## Maximum shift of a host atom, defect formation energy, density of states near the Fermi level and outward shift of the neighbours of carbon vacancies in crystals that contain carbon

Listed below are 15 carbon vacancies in crystals that contain carbon together with their maximum shift of a host atom, defect formation energy, density of states near the Fermi level and outward shift of the neighbours. All values were calculated with PBEsol using the unnamed code.

```
crystal     crystal structure                                              defect  max. shift of a host atom (Å)  defect formation energy (eV)  DOS within 0.4 eV of the Fermi level (states/eV per atom)  mean outward shift of neighbours (Å)
Si6GeC5                  Pmm2           C vacancy (site 3 of 3), cell of 47 atoms                           0.34                         3.418                                                        0.1                                 -0.07
NbWCN                    Pmm2                         C vacancy, cell of 31 atoms                           0.04                         2.925                                                        0.2                                  0.01
Ti7WC4                    R3m  C vacancy (next to 5 Ti and 1 W), cell of 23 atoms                           0.11                         2.804                                                        0.7                                  0.01
Ti8C5                    R-3m           C vacancy (site 3 of 3), cell of 25 atoms                           0.07                         2.067                                                        0.6                                  0.06
Si7Ge2SnC6                 Pm           C vacancy (site 5 of 6), cell of 31 atoms                           1.28                         1.933                                                        0.1                                 -0.25
WMoSi4C6                 P3m1           C vacancy (site 2 of 6), cell of 47 atoms                           0.63                         1.819                                                        0.3                                  0.20
Zr2W2C3                   R3m           C vacancy (site 1 of 3), cell of 27 atoms                           0.04                         1.778                                                        0.4                                  0.01
Zr2CN                    R-3m                         C vacancy, cell of 27 atoms                           0.10                         1.504                                                        0.3                                  0.09
Hf2Ti4C3N3                 Cm           C vacancy (site 3 of 3), cell of 23 atoms                           0.11                         1.119                                                        0.3                                  0.09
Ti2CN                    Pmmn                         C vacancy, cell of 31 atoms                           0.12                         0.887                                                        0.3                                  0.11
Ti3CN2                   Immm                         C vacancy, cell of 29 atoms                           0.11                         0.814                                                        0.4                                  0.10
ZrTa5C6                 P-3m1           C vacancy (site 1 of 3), cell of 47 atoms                           0.04                         0.673                                                        0.3                                  0.04
HfTa2Nb2C5                 Cm           C vacancy (site 1 of 5), cell of 29 atoms                           0.11                         0.556                                                        0.3                                  0.09
TiMo2SiC4                P3m1           C vacancy (site 6 of 8), cell of 47 atoms                           0.45                         0.504                                                        0.5                                  0.06
Si5C3                    P3m1           C vacancy (site 2 of 3), cell of 31 atoms                           1.14                        -1.262                                                        0.1                                 -0.27
```

Between outward shift of the neighbours and defect formation energy, no clear connection can be made out for these crystals. The highest defect formation energy in the table is found for the C vacancy in Si6GeC5 (3.418 eV), the lowest for the C vacancy in Si5C3 (-1.262 eV). In the defect energies, the defects are neutral and the atoms are exchanged with the pure elements.